Below are the transverse speed of sound, linear thermal expansion coefficient at 300 K and density of states near the Fermi level of 7 crystals of three elements. They were calculated with PBEsol. The program was VASP.

| crystal | transverse speed of sound (km/s) | linear thermal expansion at 300 K (×10⁻⁶/K) | DOS within 0.2 eV of the Fermi level (states/eV per atom) |
|---|---|---|---|
| GeSnPb2 (P-4m2) | 1.49 | 4.1 | 0.20 |
| AlBSb2 (R3m) | 2.80 | 4.8 | 0.07 |
| Ta2MoN3 (P-6m2) | 3.94 | 5.0 | 0.38 |
| YOs2Si2 (I4/mmm) | 2.90 | 6.1 | 0.57 |
| ScRh3B (Pm-3m) | 3.49 | 7.5 | 0.63 |
| AlGaRu2 (Heusler) | 3.45 | 8.8 | 0.82 |
| LaAgPb2 (P4/nmm) | 1.59 | 19.1 | 0.54 |

As a rule, a higher density of states near the Fermi level goes with a larger linear thermal expansion coefficient at 300 K in this table. ScRh3B and LaAgPb2 go against this tendency. The density of states near the Fermi level of ScRh3B is higher, at 0.63 states/eV per atom against 0.54 states/eV per atom. Yet its linear thermal expansion coefficient at 300 K is smaller, at 7.5 ×10⁻⁶/K against 19.1 ×10⁻⁶/K. Among these crystals, the linear thermal expansion coefficient at 300 K is largest for LaAgPb2 (19.1 ×10⁻⁶/K). It is smallest for GeSnPb2 (4.1 ×10⁻⁶/K).